### Computed formation energy, maximum zone-centre phonon frequency without LO shift and band gap for crystals of space group P-4m2

Using PBEsol as implemented in Quantum ESPRESSO, we computed the formation energy, maximum zone-centre phonon frequency without LO shift and band gap of 7 crystals of space group P-4m2. The table below summarizes these values.

```
crystal      formation energy (eV/atom)  max. phonon at Γ, no LO shift (cm⁻¹)  band gap (eV)
Li2NbSe2                        -0.5679                                413.63           0.00
AlGa3Sb2As2                     -0.1882                                347.17           0.30
ZrTiPd2Sn2                      -0.7272                                227.11           0.50
In2SbN                           0.2472                                391.06           0.00
Cd4TeS3                         -0.5372                                271.47           0.46
Pb2SeS                          -0.2877                                196.75           0.28
ZrHfO4                          -3.5463                                651.30           4.26
```

As a rule, though not without exceptions, a larger band gap goes along with a lower formation energy in this set. Compare AlGa3Sb2As2 with Li2NbSe2. The band gap is larger for AlGa3Sb2As2 (0.30 eV against 0.00 eV), but the formation energy of AlGa3Sb2As2 is higher (-0.1882 eV/atom against -0.5679 eV/atom).